# Computed substitution energy and density of states near the Fermi level across point defects in crystals that contain lithium

The calculations used PBE in VASP and cover 11 point defects in crystals that contain lithium. For each, the table gives the substitution energy and density of states near the Fermi level.

```
crystal    crystal structure                                                               defect  substitution energy (eV)  DOS within 0.4 eV of the Fermi level (states/eV per atom)
LiPt7                  Fm-3m                                           Ni-doped, cell of 32 atoms                      0.17                                                       1.05
LiSc2Ga2              P4/mbm                                           Hf-doped, cell of 30 atoms                      0.32                                                       0.73
LiFeP                 P4/nmm                                            S-doped, cell of 24 atoms                     -0.16                                                       0.45
LiGa2Ru              Heusler                                           Zn-doped, cell of 32 atoms                      1.20                                                       0.41
LiPt2            cubic Laves                                           Mg-doped, cell of 24 atoms                     -0.75                                                       0.36
LiTi2O4               spinel                                           Na-doped, cell of 28 atoms                      0.92                                                       0.36
LiAg                    R-3m                                           Cu-doped, cell of 32 atoms                      0.33                                                       0.33
LiZn                   Fd-3m                                           Cd-doped, cell of 32 atoms                      0.02                                                       0.32
Li2FeCoP2              P-4m2                                           Cu-doped, cell of 24 atoms                      1.09                                                       0.32
LiAg2Sn              Heusler                                           Pt-doped, cell of 32 atoms                     -0.73                                                       0.26
LiZnSb                  Pmmn  Cd-doped, +0.5% biaxial strain in the (100) plane, cell of 24 atoms                      1.51                                                       0.15
```

The substitution energy does not follow the density of states near the Fermi level in any clear way here. Of all crystals listed, Ni-doped LiPt7 has the highest density of states near the Fermi level (1.05 states/eV per atom), while Cd-doped LiZnSb has the lowest density of states near the Fermi level (0.15 states/eV per atom). The defects carry no charge. Their energies are referenced to the pure elements, with which atoms are exchanged.